The table below lists the band gap and estimated Vickers hardness of 7 crystals that contain aluminium. All values were calculated with PBEsol using VASP.

| crystal | structure | band gap (eV) | estimated Vickers hardness (GPa) |
|---|---|---|---|
| Al2Ga4Sb3As3 | P3m1 | 0.0 | 5.11 |
| Al2SbAs | C222 | 1.0 | 5.04 |
| AlIn5As2P4 | Pmm2 | 0.5 | 4.90 |
| AlGaIn2As4 | P-42m | 0.2 | 4.92 |
| Al4Sb3P | R3m | 0.2 | 4.68 |
| AlGa2In3P6 | Pm | 1.1 | 6.05 |
| AlB3P4 | P3m1 | 0.0 | 13.45 |

The band gap and the estimated Vickers hardness do not appear to be related in any clear way for the crystals listed here.